# Calculated band gap, formation energy, effective electron mass and density for crystals that contain indium

Using VASP 6.6.1 and r2SCAN, the band gap, formation energy, effective electron mass and density were calculated for 10 crystals that contain indium. The results are tabulated below.

| crystal | structure | band gap (eV) | formation energy (eV/atom) | electron mass (mₑ) | density (g/cm³) |
|---|---|---|---|---|---|
| GaInO3 | R-3 | 2.38 | −1.955 | 0.21 | 6.9 |
| In2O3 | R-3c | 1.77 | −1.857 | 0.19 | 7.2 |
| Y2Sc2AlInN6 | Cm | 1.24 | −1.511 | 0.38 | 5.6 |
| ScAlIn2N4 | R-3m | 2.19 | −0.784 | 0.56 | 6.6 |
| Ga5InN6 | R3 | 1.75 | −0.562 | 0.15 | 6.3 |
| Al4In2P5N | Cm | 0.31 | −0.543 | 0.18 | 3.5 |
| AlGaIn3As5 | R3m | 0.32 | −0.425 | 0.04 | 5.2 |
| AlIn5As5P | Pmm2 | 0.47 | −0.422 | 0.04 | 5.2 |
| AlIn5As2P4 | P3m1 | 0.91 | −0.407 | 0.08 | 4.7 |
| GaInP2 | R3m | 1.08 | −0.405 | 0.11 | 4.5 |

Taken as a whole, the entries with a larger band gap also show a higher density in most cases. The trend does not hold for GaInP2 and AlGaIn3As5. Although the band gap of GaInP2 is larger (1.08 eV compared with 0.32 eV), its density of 4.5 g/cm³ is lower than the 5.2 g/cm³ of AlGaIn3As5. Of all entries, GaInO3 shows the largest band gap (2.38 eV). At the other end stands Al4In2P5N, with 0.31 eV. The 3 crystals that contain arsenic have a mean band gap of 0.57 eV, compared with 1.53 eV for the others.